Table of mean nearest-neighbour distance, electron affinity and ionisation energy for sheets that contain indium

PBEsol calculations in VASP supply the mean nearest-neighbour distance, electron affinity and ionisation energy for the 8 sheets that contain indium of this table.

| crystal | mean nearest-neighbour distance (Å) | electron affinity (eV) | ionisation energy (eV) |
|---|---|---|---|
| InF | 2.318 | 3.01 | 4.83 |
| In3Se2S | 2.580 | 4.39 | 6.10 |
| GaIn3Te4 | 2.719 | 4.13 | 5.43 |
| GaIn5Te5Se | 2.721 | 4.32 | 5.49 |
| GaIn5Te6 | 2.747 | 3.92 | 5.42 |
| In2Sb6Te5Se6S | 2.805 | 4.89 | 5.36 |
| InCl | 2.805 | 2.57 | 5.20 |
| InBr | 2.967 | 2.73 | 4.96 |

The highest ionisation energy is found for In3Se2S and the lowest for InF, with 6.10 eV and 4.83 eV. The ionisation energy and the electron affinity mostly rise together across the table. GaIn3Te4 runs against this: its ionisation energy is higher than that of In2Sb6Te5Se6S (5.43 eV against 5.36 eV), yet its electron affinity is smaller (4.13 eV against 4.89 eV). The 3 crystals that contain selenium have a mean ionisation energy of 5.65 eV. The others average 5.17 eV.